For 7 point defects in crystals that contain copper, the density of states near the Fermi level and defect formation energy were calculated with r2SCAN in VASP and are given below.

```
crystal     crystal structure                                             defect  DOS within 0.4 eV of the Fermi level (states/eV per atom)  defect formation energy (eV)
Al2CuIr                  Cmme        Al vacancy (12-fold site), cell of 31 atoms                                                      0.205                          2.33
Al4Co2CuRu             I4/mmm                       Ru vacancy, cell of 31 atoms                                                      0.373                          1.59
Ni4CuAuSn2               R-3m                Ni-on-Sn antisite, cell of 32 atoms                                                      0.650                          1.24
Al6CuPt                P4/mmm                       Cu vacancy, cell of 31 atoms                                                      0.349                          0.43
Cu3SbSe4                I-42m                Cu-on-Sb antisite, cell of 32 atoms                                                      0.481                          0.39
TiAl2NiCu4               Pmmm                Ni-on-Ti antisite, cell of 32 atoms                                                      0.508                          0.14
ZnCuO2                   P3m1  Zn-on-Cu antisite (site 3 of 3), cell of 48 atoms                                                      0.660                         -2.00
```

The density of states near the Fermi level ranges from 0.205 states/eV per atom for the Al vacancy in Al2CuIr to 0.660 states/eV per atom for the Zn-on-Cu antisite in ZnCuO2. Where the defect formation energy is higher, the density of states near the Fermi level is usually lower. The trend does not hold for the Ni-on-Sn antisite in Ni4CuAuSn2 compared with the Cu-on-Sb antisite in Cu3SbSe4. With a defect formation energy of 1.24 eV against 0.39 eV, the Ni-on-Sn antisite in Ni4CuAuSn2 still has the higher density of states near the Fermi level, 0.650 states/eV per atom against 0.481 states/eV per atom. The mean density of states near the Fermi level is 0.359 states/eV per atom for the 4 crystals that contain aluminium and 0.597 states/eV per atom for all others.

Neutral defects only. The reference for exchanged atoms is the pure elements.